**Films with (10-10) faces: calculated electron affinity, minimum direct gap and ionisation energy**

Using VASP 6.6.1 with LDA, we computed the electron affinity, minimum direct gap and ionisation energy of 12 films with (10-10) faces, and the table reports the results. Prior to these calculations, the structures were relaxed with PBEsol.

```
crystal	crystal structure	film	electron affinity (eV)	minimum direct gap (eV)	ionisation energy (eV)
HgSe(10-10)	P3_121	13.5 Å	4.999	0.92	5.8
InN(10-10)	wurtzite	6.1 Å	4.903	0.61	5.5
BP(10-10)	wurtzite	11.0 Å	4.722	1.46	5.2
Sn3Te2Se(10-10)	P-3m1	7.6 Å	4.654	0.53	5.0
PbSnS2(10-10)	R-3m	7.1 Å	4.492	0.80	5.2
PtTe2(10-10)	CdI2 type	3.5 Å	4.486	1.20	4.9
CdTe(10-10)	wurtzite	11.9 Å	4.272	1.17	5.4
ZnSe(10-10)	wurtzite	10.4 Å	4.240	1.61	5.8
Ge(10-10)	P6_3/mmc	10.4 Å, H-capped	3.796	0.61	4.4
Al5GaN6(10-10)	P31m	4.7 Å	3.769	1.93	5.7
AlN(10-10)	wurtzite	8.1 Å	3.365	2.65	5.9
MgO(10-10)	wurtzite	11.4 Å	2.917	2.98	5.7
```

A larger electron affinity is mostly accompanied by a smaller minimum direct gap in this set, though not in every case. Compared with Ge(10-10), BP(10-10) has a larger electron affinity (4.722 eV versus 3.796 eV) but a minimum direct gap that is larger (1.46 eV versus 0.61 eV), contrary to the general tendency.